Computed volumes per atom across crystals of three elements

The table lists the volumes per atom of 9 crystals of three elements, calculated with PBE in VASP 6.6.1. The mean atomic mass is not a calculated result but follows from the formula.

```
crystal            mean atomic mass (u)  volume per atom (Å³)
Zn2BeSe3 (P3m1)                    62.8                 21.57
TaNb2O5 (C2/m)                     55.8                 11.77
Cd2SnO3 (P-6m2)                    65.3                 16.50
Ti3Pb2O2 (P6/mmm)                  84.3                 21.10
NbAl2N3 (P6/mmm)                   31.5                 10.38
Ba3PdOs (Pm-3m)                   141.7                 40.86
NiCuF4 (F-43m)                     33.0                 11.06
Hf8C4N3 (R-3m)                    101.2                 12.95
Be3Se2O (P-3m1)                    33.5                 17.31
```

Crystals with a higher mean atomic mass mostly have a larger volume per atom as well. Hf8C4N3 and Zn2BeSe3 run against this tendency: Hf8C4N3 has the higher mean atomic mass (101.2 u against 62.8 u), yet its volume per atom is smaller, 12.95 Å³ against 21.57 Å³. The volume per atom ranges from 10.38 Å³ for NbAl2N3 to 40.86 Å³ for Ba3PdOs.